## Table of mean nearest-neighbour distance, formation energy and density for crystals that contain arsenic

The table below lists the mean nearest-neighbour distance, formation energy and density of 15 crystals that contain arsenic, calculated with PET-OMat-S in UPET. The column for the mean atomic mass is taken from the formula rather than from the calculations.

```
crystal         structure  mean nearest-neighbour distance (Å)  formation energy (eV/atom)  density (g/cm³)  mean atomic mass (u)
GeSnAsP                Cm                                2.563                      0.0487            5.609                    74
Zn3InAs2P           P-6m2                                2.513                     −0.0775            5.424                    70
ZnSiAs2               R3m                                2.386                     −0.1011            4.469                    61
AlTlAsP              P3m1                                2.519                     −0.1257            5.433                    84
AlGa3In2Sb4As2         Cm                                2.632                     −0.1479            5.093                    92
Al3As3N8               Pm                                1.828                     −0.1562            4.102                    30
Li2Ag2Sn2SbAs3       Fmm2                                2.681                     −0.1913            5.432                    81
Co8As3P                Pm                                2.261                     −0.2301            8.562                    61
Ga3AsN2            Cmc2_1                                2.074                     −0.2832            5.785                    52
Ga2In2AsP3             Cm                                2.450                     −0.2927            4.595                    67
Ga4SbAsP2             I-4                                2.442                     −0.2996            4.723                    67
AlIn2As3             Imm2                                2.547                     −0.3089            4.865                    80
BaFe2As2           I4/mmm                                2.555                     −0.5264            6.577                    80
SrPd2As2           P4/mmm                                2.739                     −0.7417            7.282                    90
Ba2PbAs2           Cmc2_1                                3.047                     −0.8319            5.958                   126
```

Looking at the mean nearest-neighbour distance, Al3As3N8 is at the low end of the table with 1.828 Å and Ba2PbAs2 at the high end with 3.047 Å. In general, where the mean atomic mass is higher, the mean nearest-neighbour distance is larger too, with some exceptions. AlTlAsP and GeSnAsP go against this: AlTlAsP has a mean atomic mass of 84 u and GeSnAsP one of 74 u, but the mean nearest-neighbour distance is 2.519 Å for AlTlAsP and 2.563 Å for GeSnAsP, so that of AlTlAsP is smaller.